The table lists the band gaps of 11 crystals of three elements, calculated with PBE+D3 in GPAW 26.7.0. We take the crystal structures from an earlier relaxation with PBEsol. We obtain the mean atomic mass from the formula, not from the calculations.

| crystal | structure | mean atomic mass (u) | band gap (eV) |
|---|---|---|---|
| Si3CO8 | C2 | 18.7 | 6.0 |
| Na5Br2Cl3 | C2/m | 38.1 | 4.6 |
| Si3Ge3N8 | Pm | 29.6 | 3.4 |
| BiAsO4 | I-4 | 58.0 | 3.4 |
| Cd2As2O7 | C2/m | 44.2 | 1.7 |
| Al3AsP2 | Imm2 | 36.3 | 1.5 |
| Ga3AsP2 | Imm2 | 57.7 | 1.4 |
| B2SbAs | R3m | 54.6 | 0.7 |
| Cd2SeS | P4/mmm | 84.0 | 0.0 |
| AlCu6Ge | Pmm2 | 60.1 | 0.0 |
| In4Sn3Pb | I-42m | 127.8 | 0.0 |

A higher mean atomic mass tends to go with a smaller band gap. BiAsO4 and Al3AsP2 go against this tendency: BiAsO4 has the higher mean atomic mass (58.0 u against 36.3 u), yet its band gap is larger (3.4 eV against 1.5 eV). Of the crystals, 3 contain oxygen. Their mean band gap is 3.7 eV, compared with 1.4 eV for the rest.